## Band gaps for a set of crystals of three elements

For 8 crystals of three elements, the band gaps were calculated with PBE0 using VASP. The values are given below. Structural relaxation was done separately with r2SCAN, and the relaxed structures were used as input. No calculation is needed for the mean atomic mass, which is fixed by the formula of each crystal.

```
crystal           band gap (eV)  mean atomic mass (u)
In3SbP2 (I-4m2)             1.2                 88.03
CsTaSe3 (P6_3mc)            1.4                110.15
In5BN6 (P31m)               1.8                 55.75
BaCu2S2 (I4/mmm)            2.1                 65.71
ScIn5N6 (P31m)              2.3                 58.59
Sc2Ti2O7 (Fd-3m)            4.7                 27.06
MnSiN2 (Pna2_1)             4.7                 27.76
TiZnO3 (R-3)                5.5                 32.25
```

Of all entries, TiZnO3 has the largest band gap, at 5.5 eV, while In3SbP2 has the smallest band gap, at 1.2 eV. Band gap and mean atomic mass run roughly against each other: the crystals with a larger band gap mostly have a lower mean atomic mass. Exceptions exist, such as TiZnO3 compared with Sc2Ti2O7. The band gap of TiZnO3 (5.5 eV) is larger than that of Sc2Ti2O7 (4.7 eV), but its mean atomic mass (32.25 u) is higher than 27.06 u. Of the crystals listed, 3 contain indium. Their mean band gap is 1.8 eV, against 3.7 eV for the remainder.